### Computed degree of spin polarisation near the Fermi level and maximum atomic spin moment across crystals that contain iron

Below are 14 crystals that contain iron with their degree of spin polarisation near the Fermi level and maximum atomic spin moment. All values were calculated with SCAN using GPAW. All structures were relaxed with PBEsol before these calculations.

| crystal | structure | degree of spin polarisation (%) | max. spin moment of an atom (μB) |
|---|---|---|---|
| Sr2FeCuO6 | Fm-3m | 75.2 | 2.5 |
| FePd | NiAs type | 68.5 | 3.1 |
| AlFe2B2 | Cmmm | 33.3 | 1.5 |
| Fe3Ni | Cu3Au type | 71.5 | 2.7 |
| FeCoNiPt | Pmmm | 25.4 | 3.2 |
| FeO | NiAs type | 100.0 | 3.6 |
| Ba2FeMoO6 | Fm-3m | 100.0 | 3.9 |
| Fe2CS | Pmc2_1 | 1.1 | 0.5 |
| Sr2FeCoO6 | Fm-3m | 68.1 | 3.0 |
| FeNi | R-3m | 67.7 | 2.8 |
| Fe3Sn | Fm-3m | 57.3 | 2.7 |
| FeMo2B2 | P4/mbm | 1.8 | 2.1 |
| Fe2TeC | Pmc2_1 | 2.1 | 1.1 |
| FePd | CsCl type | 71.8 | 3.2 |

Crystals that contain oxygen (4 in the table) average 85.8 % in degree of spin polarisation near the Fermi level, and the rest 40.0 %. As a tendency, a higher degree of spin polarisation near the Fermi level goes with a larger maximum atomic spin moment. For Sr2FeCuO6 and FeCoNiPt the order is different: Sr2FeCuO6 has the higher degree of spin polarisation near the Fermi level (75.2 % versus 25.4 %), while its maximum atomic spin moment (2.5 μB) is smaller than that of FeCoNiPt (3.2 μB).